Below are the degree of spin polarisation near the Fermi level and density of 6 crystals of space group I4/mmm that contain iron. All values were calculated with r2SCAN in VASP.

```
crystal   degree of spin polarisation (%)  density (g/cm³)
ThFe2                                59.2              9.8
FeCo2Pd                              63.8              9.4
FeNi3                                55.4              8.9
Fe2Ni                                58.6              8.3
TiGa5Fe2                              9.1              7.5
KFe2As2                              32.0              5.1
```

Where the degree of spin polarisation near the Fermi level was higher, the density was usually higher too. One exception was FeCo2Pd: its degree of spin polarisation near the Fermi level was higher than that of ThFe2 (63.8 % against 59.2 %), yet its density was lower (9.4 g/cm³ against 9.8 g/cm³). The lowest density in the table belonged to KFe2As2 (5.1 g/cm³), the highest to ThFe2 (9.8 g/cm³).